# Table of densities of states near the Fermi level for crystals that contain carbon

This table holds calculated densities of states near the Fermi level for 8 crystals that contain carbon. The method is LDA, and the program is Quantum ESPRESSO 7.5. Before these calculations, the structures had been relaxed with r2SCAN. Mean atomic mass is given for reference. It is determined by the formula, not computed.

```
crystal	structure	mean atomic mass (u)	DOS within 0.2 eV of the Fermi level (states/eV per atom)
TiNbW2C4	Pmm2	70	0.64
Zr2Ti2CN3	R-3m	42	0.34
Zr4WC5	R-3m	61	0.24
Si3C	P-4m2	24	0.12
Nb3GeSnC3	Pmm2	63	0.40
Ca3Hf3Cd2C2	P-4m2	90	0.88
Co4AsC2Cl	P-6m2	46	0.45
SnC	WC type	65	0.48
```

The density of states near the Fermi level ranges from 0.12 states/eV per atom for Si3C up to 0.88 states/eV per atom for Ca3Hf3Cd2C2. Crystals with a higher mean atomic mass mostly have a higher density of states near the Fermi level too. Zr2Ti2CN3 and Zr4WC5 are one counterexample. The mean atomic mass of Zr4WC5 (61 u) is higher than that of Zr2Ti2CN3 (42 u), but the density of states near the Fermi level of Zr4WC5 (0.24 states/eV per atom) is lower than that of Zr2Ti2CN3 (0.34 states/eV per atom).